For this exercise I calculated the lattice parameter a, formation energy and maximum atomic spin moment of 18 crystals of space group Im-3 with PBE+U, running VASP 6.6.1, and collected the results in the table below. Only the mean atomic mass is not a calculated result here. The formula determines it.

| crystal | mean atomic mass (u) | a (Å) | formation energy (eV/atom) | max. spin moment of an atom (μB) |
|---|---|---|---|---|
| EuOs4Sb12 | 139.6 | 9.44 | -0.146 | 6.7 |
| EuFe4Sb12 | 108.0 | 9.21 | -0.182 | 6.8 |
| Eu12Zn6Ge | 120.4 | 10.82 | -0.187 | 6.8 |
| Gd12InNi6 | 123.9 | 9.85 | -0.300 | 7.0 |
| GdCo4P12 | 45.0 | 7.80 | -0.552 | 7.0 |
| Mn3Co4AgO12 | 35.0 | 7.34 | -1.355 | 3.9 |
| Mn3AgRu4O12 | 43.4 | 7.57 | -1.503 | 4.2 |
| SrMn3Ir4O12 | 60.7 | 7.67 | -1.610 | 4.2 |
| LiMn4Co3O12 | 29.8 | 7.34 | -1.644 | 3.6 |
| BaMn4Co3O12 | 36.3 | 7.52 | -1.786 | 3.8 |
| LuMn4Cu3O12 | 38.9 | 7.39 | -1.834 | 3.7 |
| CaCr4Ni3O12 | 30.8 | 7.38 | -1.888 | 2.7 |
| CaCr4Cu3O12 | 31.5 | 7.38 | -1.889 | 2.8 |
| Mn4Cr3PbO12 | 38.7 | 7.55 | -1.895 | 3.9 |
| SrMn3Sn4O12 | 46.0 | 7.94 | -2.177 | 4.6 |
| SrCr7O12 | 32.2 | 7.50 | -2.281 | 3.1 |
| MgTi4Co3O12 | 29.2 | 7.46 | -2.702 | 2.7 |
| SrTi4Fe3O12 | 31.9 | 7.58 | -2.904 | 3.7 |

The formation energy ranges from -2.904 eV/atom for SrTi4Fe3O12 up to -0.146 eV/atom for EuOs4Sb12. A larger maximum atomic spin moment tends to come with a higher formation energy here, although the pattern is not strict. There are exceptions, such as SrMn3Sn4O12 and LiMn4Co3O12: SrMn3Sn4O12 has the larger maximum atomic spin moment (4.6 μB against 3.6 μB), yet its formation energy is lower (-2.177 eV/atom against -1.644 eV/atom). Among the 13 crystals that contain oxygen, the formation energy averages -1.959 eV/atom. The remaining crystals average -0.273 eV/atom.